For 17 crystals of space group Pmmm that contain silver, the following table gives the formation energy, density of states near the Fermi level, volume per atom and density as calculated with PBEsol in VASP.

```
crystal,formation energy (eV/atom),DOS within 0.2 eV of the Fermi level (states/eV per atom),volume per atom (Å³),density (g/cm³)
LiYAgP2,-0.7469,0.37,16.66,5.296
AlCuAgPt,-0.3788,0.37,14.18,11.518
Al4NiCu2Ag,-0.2578,0.22,13.36,6.241
GaCuAgPt,-0.2320,0.40,14.32,12.646
Zn4Ag2AuPt,-0.2162,0.29,14.94,12.080
CuAgPdSn,-0.1751,0.37,15.86,10.382
InCuAgPt,-0.1693,0.38,15.73,12.699
AgSbS2,-0.0375,0.51,23.73,5.139
NiCuAgSn,-0.0139,0.44,14.68,9.866
CuAgAuSn,-0.0127,0.30,16.90,11.965
Al7Ag,-0.0060,0.41,16.29,3.781
Ta2AlAg,0.0227,0.63,16.65,12.386
NbCoAgRu,0.0938,0.68,14.08,10.638
CoCuAgSn,0.1137,0.65,14.49,9.999
InCuAgRu,0.1653,0.74,15.28,10.525
CoAg3,0.3142,1.02,15.19,10.454
Ag3Hg3P2,0.3733,0.38,25.62,8.001
```

The formation energy and the density of states near the Fermi level mostly go up together in this table: a higher formation energy usually comes with a higher density of states near the Fermi level. Not all crystals follow this pattern. The formation energy is higher for CuAgAuSn (-0.0127 eV/atom) than for GaCuAgPt (-0.2320 eV/atom), whereas the density of states near the Fermi level of CuAgAuSn (0.30 states/eV per atom) is lower than that of GaCuAgPt (0.40 states/eV per atom).

If we split the table, the 3 crystals that contain cobalt come to a mean formation energy of 0.1739 eV/atom, against -0.1203 eV/atom for all others. The series AlCuAgPt -0.3788 eV/atom, GaCuAgPt -0.2320 eV/atom, InCuAgPt -0.1693 eV/atom changes only one element, each time to the next one down the group, and the formation energy goes up every time. Of all the crystals in the table, Ag3Hg3P2 has the highest formation energy at 0.3733 eV/atom, while LiYAgP2 has the lowest formation energy at -0.7469 eV/atom.